**Calculated band gap and electron affinity of films with (11-20) faces**

I ran PBEsol+D3(BJ) calculations in PySCF for 6 films with (11-20) faces, and the table below gives the band gap and electron affinity that came out of them. The geometries come from an earlier relaxation with PBEsol, not from these calculations.

<table>
<tr><th>crystal</th><th>crystal structure</th><th>film</th><th>band gap (eV)</th><th>electron affinity (eV)</th></tr>
<tr><td>Al2AsP(11-20)</td><td>R3m</td><td>5.9 Å</td><td>0.207</td><td>5.16</td></tr>
<tr><td>Cd2AsCl(11-20)</td><td>P3m1</td><td>6.7 Å</td><td>0.997</td><td>4.25</td></tr>
<tr><td>Al2In3As2P3(11-20)</td><td>R3m</td><td>8.2 Å</td><td>1.243</td><td>4.17</td></tr>
<tr><td>Al3In2P5(11-20)</td><td>R3m</td><td>4.0 Å</td><td>2.033</td><td>3.82</td></tr>
<tr><td>HgPbTeS(11-20)</td><td>R3m</td><td>9.6 Å</td><td>1.283</td><td>3.69</td></tr>
<tr><td>HgCdTe2(11-20)</td><td>P3m1</td><td>4.6 Å</td><td>2.207</td><td>3.13</td></tr>
</table>

The band gap tends to move opposite to the electron affinity, in the sense that crystals whose electron affinity is larger mostly have a smaller band gap. Al3In2P5(11-20) and HgPbTeS(11-20) go against the trend. With an electron affinity of 3.82 eV, Al3In2P5(11-20) lies above HgPbTeS(11-20) at 3.69 eV, while its band gap is larger, at 2.033 eV against 1.283 eV.

The mean band gap is 0.816 eV for the 3 crystals that contain arsenic and 1.841 eV for all the others. HgCdTe2(11-20) comes out with the largest band gap in the table (2.207 eV), and Al2AsP(11-20) with the smallest band gap (0.207 eV).